The values below were calculated, not measured. They cover change in volume per atom and distance to the site's neighbours for 10 point defects in crystals that contain germanium and were obtained with GFN1-xTB in tblite.

| crystal | crystal structure | defect | change in volume (%) | mean distance to neighbours (Å) |
|---|---|---|---|---|
| Si2GeSn | R3m | P-doped, cell of 28 atoms | −1.069 | 2.5340 |
| Si5Ge4Sn | Imm2 | 20% Ga | 3.965 | 2.5697 |
| Si3Ge5Sn2 | I-4m2 | Sb-doped, cell of 30 atoms | 1.565 | 2.6463 |
| Si2Ge5Sn | R3m | 12.5% Sb | −1.386 | 2.8285 |
| GeSn | P3m1 | As-doped, cell of 24 atoms | 0.310 | 2.6436 |
| Ge3C | Cm | 5.56% Al | −0.579 | 2.0735 |
| SiGe2 | P3m1 | 6.25% As, +4.5% biaxial strain in the (0001) plane | −1.452 | 2.5554 |
| SiGe | Cm | 16.7% As, −1% biaxial strain in the (10-10) plane | 1.703 | 2.4662 |
| Si3Ge4Sn | Cm | 8.33% Ga | 0.673 | 2.5367 |
| Si4Ge7Sn | P3m1 | As-doped, cell of 36 atoms | 0.151 | 2.5541 |

At the top of the range in distance to the site's neighbours stood Si2Ge5Sn with 12.5% Sb with 2.8285 Å, and at the bottom Ge3C with 5.56% Al with 2.0735 Å. Sorting by distance to the site's neighbours gave no clear order in change in volume per atom. With a distance to the site's neighbours of 2.5697 Å, Si5Ge4Sn with 20% Ga was close to SiGe2 with 6.25% As at 2.5554 Å. In change in volume per atom, however, the two stood apart, at 3.965 % and −1.452 %. A mean distance to the site's neighbours of 2.6161 Å was found for the 7 crystals that contain tin, and of 2.3650 Å for the others.